## Crystals that contain zinc: entropy at 298 K, bulk modulus and Drude plasma energy

For 9 crystals that contain zinc, the entropy at 298 K, bulk modulus and Drude plasma energy were calculated with PBEsol using VASP, and the results are collected in the table below.

| crystal | structure | entropy at 298 K (J/(K·mol of atoms)) | bulk modulus (GPa) | Drude plasma energy (eV) |
|---|---|---|---|---|
| ZnPt3 | Cu3Au type | 40.24 | 247.74 | 6.466 |
| ZnNiCu2 | P4/mmm | 30.73 | 168.66 | 5.877 |
| ZnAu | CsCl type | 47.22 | 142.86 | 9.476 |
| ZnCu | CsCl type | 36.51 | 135.24 | 9.775 |
| LaZn5 | P6/mmm | 39.27 | 83.77 | 4.155 |
| CaZn5 | P6/mmm | 37.71 | 72.98 | 6.194 |
| SrZn5 | P6/mmm | 40.01 | 66.22 | 5.991 |
| LaZn | CsCl type | 47.97 | 53.35 | 5.067 |
| LiZn | Fd-3m | 28.95 | 48.65 | 7.921 |

No clear relationship between the Drude plasma energy and the entropy at 298 K emerges from this table.